**Calculated substitution energy and density of states near the Fermi level of point defects in crystals that contain aluminium**

The following table contains the calculated substitution energy and density of states near the Fermi level for 15 point defects in crystals that contain aluminium. All values were obtained with PBEsol in VASP 6.6.1.

```json
[
  {"crystal": "Al4Ag3", "crystal structure": "I4/mmm", "defect": "B-doped, cell of 35 atoms", "substitution energy (eV)": 2.01, "DOS within 0.4 eV of the Fermi level (states/eV per atom)": 0.3},
  {"crystal": "Nb6AlGa", "crystal structure": "Pm-3", "defect": "Pb-doped, cell of 32 atoms", "substitution energy (eV)": 1.14, "DOS within 0.4 eV of the Fermi level (states/eV per atom)": 1.2},
  {"crystal": "Al4Ni3Cu", "crystal structure": "P4/mmm", "defect": "Li-doped, cell of 32 atoms", "substitution energy (eV)": 1.09, "DOS within 0.4 eV of the Fermi level (states/eV per atom)": 0.3},
  {"crystal": "LaAlNi4", "crystal structure": "P-6m2", "defect": "In-doped, cell of 36 atoms", "substitution energy (eV)": 1.05, "DOS within 0.4 eV of the Fermi level (states/eV per atom)": 0.7},
  {"crystal": "NbAlWC", "crystal structure": "P6_3mc", "defect": "Cd-doped, cell of 32 atoms", "substitution energy (eV)": 0.94, "DOS within 0.4 eV of the Fermi level (states/eV per atom)": 0.4},
  {"crystal": "Al4CuIr", "crystal structure": "I422", "defect": "Cd-doped, cell of 24 atoms", "substitution energy (eV)": 0.92, "DOS within 0.4 eV of the Fermi level (states/eV per atom)": 0.4},
  {"crystal": "TaNbAl6", "crystal structure": "C2/m", "defect": "Ge-doped, cell of 24 atoms", "substitution energy (eV)": 0.57, "DOS within 0.4 eV of the Fermi level (states/eV per atom)": 0.2},
  {"crystal": "TiAlCu6", "crystal structure": "Pmm2", "defect": "Ga-doped, cell of 32 atoms", "substitution energy (eV)": 0.46, "DOS within 0.4 eV of the Fermi level (states/eV per atom)": 0.5},
  {"crystal": "Li5AlAgSn", "crystal structure": "R3m", "defect": "Pb-doped, cell of 32 atoms", "substitution energy (eV)": 0.42, "DOS within 0.4 eV of the Fermi level (states/eV per atom)": 0.3},
  {"crystal": "Al2NiCu", "crystal structure": "P2/m", "defect": "Zn-doped, cell of 32 atoms", "substitution energy (eV)": 0.32, "DOS within 0.4 eV of the Fermi level (states/eV per atom)": 0.4},
  {"crystal": "La3Al11", "crystal structure": "Immm", "defect": "Y-doped, cell of 28 atoms", "substitution energy (eV)": 0.21, "DOS within 0.4 eV of the Fermi level (states/eV per atom)": 0.4},
  {"crystal": "Al4CuRu", "crystal structure": "I422", "defect": "Si-doped, cell of 24 atoms", "substitution energy (eV)": 0.14, "DOS within 0.4 eV of the Fermi level (states/eV per atom)": 0.5},
  {"crystal": "Zr5Al2C3", "crystal structure": "R-3m", "defect": "P-doped, cell of 30 atoms", "substitution energy (eV)": -0.09, "DOS within 0.4 eV of the Fermi level (states/eV per atom)": 0.4},
  {"crystal": "AlGa2AsN2", "crystal structure": "P3m1", "defect": "Mg-doped, cell of 24 atoms", "substitution energy (eV)": -0.48, "DOS within 0.4 eV of the Fermi level (states/eV per atom)": 0.1},
  {"crystal": "Zr4Al2CN", "crystal structure": "P-3m1", "defect": "O-doped, cell of 32 atoms", "substitution energy (eV)": -3.76, "DOS within 0.4 eV of the Fermi level (states/eV per atom)": 0.4}
]
```

A comparison of the substitution energy with the density of states near the Fermi level revealed no systematic connection for these crystals. For the 3 crystals that contain carbon, the substitution energy averaged -0.97 eV. The other crystals averaged 0.65 eV. With 2.01 eV, B-doped Al4Ag3 showed the highest substitution energy of all entries. At the other end, the substitution energy of O-doped Zr4Al2CN was -3.76 eV.